# Outward shift of the neighbours and defect formation energy across point defects in crystals that contain germanium

The outward shift of the neighbours and defect formation energy below are computed values. We got them with SevenNet-0 in SevenNet 0.13.0, for 14 point defects in crystals that contain germanium.

```
crystal     crystal structure                                                                        defect  mean outward shift of neighbours (Å)  defect formation energy (eV)
Si2GeN4                    Pm                                     N vacancy (site 1 of 8), cell of 27 atoms                                -0.095                         3.882
Si2GeSn3N8                 Pm                                     N vacancy (site 4 of 8), cell of 27 atoms                                 0.962                         0.951
MoSiGe                   I4mm                                                  Mo vacancy, cell of 26 atoms                                -0.019                         1.930
GeSn                    P-3m1                          Ge vacancy (next to 1 Ge and 3 Sn), cell of 31 atoms                                -0.383                         0.727
ScGaSiGeO7                 P1                                     O vacancy (site 5 of 7), cell of 32 atoms                                -0.378                         4.076
SiGe5                    P3m1                                           Ge-on-Si antisite, cell of 24 atoms                                 0.039                        -0.017
Zr3GeO8                 I-42m                                    Zr vacancy (4-fold site), cell of 23 atoms                                 0.226                        15.792
NaTaGeO5                 C2/c                           O vacancy (next to 1 Ge and 1 Ta), cell of 31 atoms                                -0.048                         3.657
GeC7                    P-43m                            C vacancy (next to 3 C and 1 Ge), cell of 31 atoms                                -0.092                         0.061
Si5Ge3                     Cm                                    Ge vacancy (site 2 of 3), cell of 31 atoms                                -0.256                         2.245
Si2Ge3C                  P3m1                             Si-on-Ge antisite (next to 1 C), cell of 54 atoms                                -0.077                        -0.372
Si6GeC5                    Cm                                    Si vacancy (site 4 of 6), cell of 23 atoms                                 0.139                         1.127
SiGe4C5                    Cm                              Si-on-C antisite (site 1 of 5), cell of 30 atoms                                 0.212                         0.105
SiGe                     Pmma  Ge-on-Si antisite, −1.2% biaxial strain in the (100) plane, cell of 32 atoms                                 0.041                         0.036
```

Which crystal has the highest defect formation energy? That's the Zr vacancy in Zr3GeO8, at 15.792 eV. The lowest belongs to the Si-on-Ge antisite in Si2Ge3C, at -0.372 eV. Compare the defect formation energy with the outward shift of the neighbours. There's no clear pattern in this table. There are 3 crystals here that contain oxygen. On average their defect formation energy is 7.842 eV, against 0.970 eV for the remaining ones. All defects here carry no charge. The energies assume atoms are exchanged with the pure elements.